### Crystals that contain gallium compared by elastic constant C11, minimum optical phonon frequency and Debye temperature

Here we turn to 19 crystals that contain gallium. Their elastic constant C11, minimum optical phonon frequency and Debye temperature, as calculated with PBE in VASP 6.6.1, are listed in the table that follows.

| crystal | structure | C11 (GPa) | min. optical phonon at Γ (cm⁻¹) | elastic Debye temperature (K) |
|---|---|---|---|---|
| Ga2InSbP2 | P3m1 | 104.77 | 44 | 296.97 |
| AlGa2In2P5 | R3m | 128.09 | 45 | 368.57 |
| Al2GaSbAs2 | P3m1 | 105.02 | 48 | 315.23 |
| Ga5As2P3 | R3m | 139.34 | 50 | 379.98 |
| Ga3SbAs2 | I-4m2 | 106.20 | 56 | 290.01 |
| BaLaGaO4 | I4mm | 193.13 | 59 | 380.89 |
| Ga2AsP | R3m | 135.55 | 69 | 369.68 |
| Li2AlGaGe2 | R3m | 116.53 | 69 | 426.27 |
| Li2LaGa | Heusler | 74.63 | 88 | 275.15 |
| GaH2F | P4/mmm | 139.60 | 93 | 520.49 |
| AlGa4P5 | I-4 | 135.21 | 112 | 444.06 |
| ScAl2GaO6 | P-3m1 | 321.58 | 113 | 738.28 |
| Ga2Au | antifluorite | 83.35 | 130 | 163.58 |
| AlGaIn2O6 | R3 | 320.24 | 135 | 526.63 |
| ScGa3O6 | R3 | 323.65 | 152 | 572.66 |
| AlGaCoRu | P4mm | 287.88 | 155 | 489.75 |
| AlGa3O6 | R3 | 372.61 | 156 | 646.86 |
| ScGaO3 | R32 | 313.68 | 159 | 595.01 |
| Al3GaO6 | R3 | 423.24 | 204 | 843.89 |

The Debye temperature ranges from 163.58 K for Ga2Au up to 843.89 K for Al3GaO6. On the whole, crystals with a higher elastic constant C11 also tend to have a higher Debye temperature, although the trend is not without exceptions. Looking closely, Ga2AsP and Li2AlGaGe2 do not fit the pattern. The elastic constant C11 is 135.55 GPa for Ga2AsP and 116.53 GPa for Li2AlGaGe2, while the Debye temperature is 369.68 K for Ga2AsP and 426.27 K for Li2AlGaGe2, so the Debye temperature of Ga2AsP is lower. The 7 crystals that contain oxygen have a mean Debye temperature of 614.89 K, while the remaining ones average 361.64 K.

Whether all of these crystals can be made is not something calculations of this kind reveal, and some exist only on paper.